### Films with (001) faces and their ionisation energy, band gap and electron affinity

The table lists the ionisation energy, band gap and electron affinity of 12 films with (001) faces. All values were calculated with AM05 in SIESTA. Structures: relaxed first with PBEsol, a separate method.

```
crystal        crystal structure                     film  ionisation energy (eV)  band gap (eV)  electron affinity (eV)
GeSnO4(001)              P-42_1m                    6.1 Å                    7.67            1.2                    6.42
ZrTiO4(001)                 C2/m                   19.4 Å                    7.94            2.9                    4.99
TaNO(001)                 P2_1/c                    7.7 Å                    6.67            1.8                    4.85
ZrGeSO3(001)                   –   10 Å, S at the surface                    5.74            1.1                    4.68
ZrGeSeO3(001)                  –  10 Å, Se at the surface                    4.72            0.3                    4.42
ZrS2(001)                 P2_1/c                   12.4 Å                    5.17            1.0                    4.20
BiSeCl(001)                 Pnma                   11.2 Å                    5.84            1.7                    4.12
Si3Ge2(001)                 C2/m         16.0 Å, H-capped                    4.57            1.0                    3.60
Zr2N2O(001)                    –    8 Å, O at the surface                    5.22            1.7                    3.55
SiGe(001)                   C2/c         11.1 Å, H-capped                    4.71            1.2                    3.53
ZrGeO4(001)                    –   10 Å, O at the surface                    7.26            3.7                    3.52
HfO2(001)                 P2_1/c                   10.3 Å                    6.90            3.8                    3.10
```

The ionisation energy and the band gap tend to rise together. A higher ionisation energy usually comes with a larger band gap. Compare GeSnO4(001) and TaNO(001). The ionisation energy of GeSnO4(001) is higher: 7.67 eV against 6.67 eV. But its band gap is smaller: 1.2 eV against 1.8 eV. The ionisation energy ranges from 4.57 eV for Si3Ge2(001) to 7.94 eV for ZrTiO4(001). The mean ionisation energy is 6.51 eV for the 8 crystals that contain oxygen, and 5.07 eV for the rest.